Each of the 15 crystals that contain magnesium in this table has its density and band gap given, calculated with PBEsol in VASP.

```
crystal                    density (g/cm³)  band gap (eV)
MgScZnAl3O8 (R3m)                    4.044           3.95
LiMg14BiO16 (P4/mmm)                 4.241           2.35
Mg2CdHgSeS3 (Amm2)                   4.527           1.12
MgIn2Te4 (I-4)                       5.255           1.10
MgSc4CdS8 (F-43m)                    3.166           1.09
CaMg2CdI2N2 (Cmm2)                   4.127           1.06
MgSnO3 (cubic perovskite)            4.997           0.94
MgZn3Cd4Te5Se3 (Pm)                  5.479           0.63
Mg3CoF8 (Cmmm)                       3.560           0.47
MgSn2SeS2 (I4/mmm)                   4.894           0.31
Mg5Co9P7 (P-6)                       5.645           0.00
Mg14VGa (Amm2)                       2.262           0.00
Na2Mg2GeSe (Pmm2)                    2.544           0.00
Mg3Hg (Cu3Au type)                   5.497           0.00
YbEuMg4Bi4 (C2/m)                    7.095           0.00
```

The band gap and the density vary here without any clear connection. If we group by whether the crystals contain oxygen, the 3 that do average 2.41 eV in band gap, and the others 0.48 eV. MgIn2Te4 (band gap 1.10 eV) and MgSc4CdS8 (band gap 1.09 eV) are nearly level in band gap. In density they differ clearly, 5.255 g/cm³ against 3.166 g/cm³.